Crystals of two elements: calculated mean nearest-neighbour distance, density and formation energy

The table below contains 10 crystals of two elements, together with their mean nearest-neighbour distance, density and formation energy as calculated in MACE 0.3.16 with MACE-MPA-0.

```json
[
  {"crystal": "CoRu (P2/m)", "mean nearest-neighbour distance (Å)": 2.552, "density (g/cm³)": 10.6, "formation energy (eV/atom)": 0.174},
  {"crystal": "NiRu2 (C2/m)", "mean nearest-neighbour distance (Å)": 2.557, "density (g/cm³)": 11.1, "formation energy (eV/atom)": 0.075},
  {"crystal": "Sb7As (R3m)", "mean nearest-neighbour distance (Å)": 2.838, "density (g/cm³)": 6.2, "formation energy (eV/atom)": 0.007},
  {"crystal": "Sn6O (P-31c)", "mean nearest-neighbour distance (Å)": 2.502, "density (g/cm³)": 7.2, "formation energy (eV/atom)": -0.158},
  {"crystal": "La3Ga (Cu3Au type)", "mean nearest-neighbour distance (Å)": 3.489, "density (g/cm³)": 6.7, "formation energy (eV/atom)": -0.272},
  {"crystal": "Li9Pb4 (P6_3/mmc)", "mean nearest-neighbour distance (Å)": 2.870, "density (g/cm³)": 5.5, "formation energy (eV/atom)": -0.283},
  {"crystal": "MoSi2 (Fddd)", "mean nearest-neighbour distance (Å)": 2.538, "density (g/cm³)": 6.2, "formation energy (eV/atom)": -0.449},
  {"crystal": "Ca5Si3 (I4/mcm)", "mean nearest-neighbour distance (Å)": 2.932, "density (g/cm³)": 2.2, "formation energy (eV/atom)": -0.490},
  {"crystal": "SnO2 (C222_1)", "mean nearest-neighbour distance (Å)": 1.954, "density (g/cm³)": 3.6, "formation energy (eV/atom)": -1.463},
  {"crystal": "SiO2 (Cmcm)", "mean nearest-neighbour distance (Å)": 1.617, "density (g/cm³)": 1.8, "formation energy (eV/atom)": -2.972}
]
```

- In most cases, the crystals with a higher density are also those with a higher formation energy.
- An exception is found in La3Ga and Sb7As: although the density of La3Ga is higher (6.7 g/cm³ against 6.2 g/cm³), its formation energy is lower than that of Sb7As (-0.272 eV/atom against 0.007 eV/atom).
- Of all crystals listed, CoRu has the highest formation energy (0.174 eV/atom), while SiO2 has the lowest (-2.972 eV/atom).